For 12 crystals of three elements, the table gives the densities of states near the Fermi level. These are calculated values, obtained with LDA in FLEUR. We took the structures as relaxed with PBE and did not relax them again. Only the mean atomic mass is not a calculated result. It is obtained from the chemical formula.

| crystal | structure | DOS within 0.2 eV of the Fermi level (states/eV per atom) | mean atomic mass (u) |
|---|---|---|---|
| ZrHfN2 | Pmmn | 0.27 | 74.4 |
| PdBiSb | P-1 | 0.41 | 145.7 |
| Pd2SiGe | P4/mmm | 0.44 | 78.4 |
| Hf2InS3 | P-3m1 | 0.46 | 94.7 |
| YSn2Pb | P4/mmm | 0.53 | 133.4 |
| VMnO4 | Cmmm | 0.54 | 28.3 |
| ScVH2 | Pmmm | 0.61 | 24.5 |
| LaSn2Pb | P4/mmm | 0.67 | 145.9 |
| Fe3PdN | Pm-3m | 1.01 | 57.6 |
| Lu6InAu | Pm-3 | 1.25 | 170.2 |
| Lu6AuHg | Pm-3 | 1.33 | 180.9 |
| NdCoO3 | cubic perovskite | 2.73 | 50.2 |

Across the table, the mean atomic mass does not follow the density of states near the Fermi level in any obvious way. The density of states near the Fermi level is highest for NdCoO3, with 2.73 states/eV per atom, and lowest for ZrHfN2, with 0.27 states/eV per atom.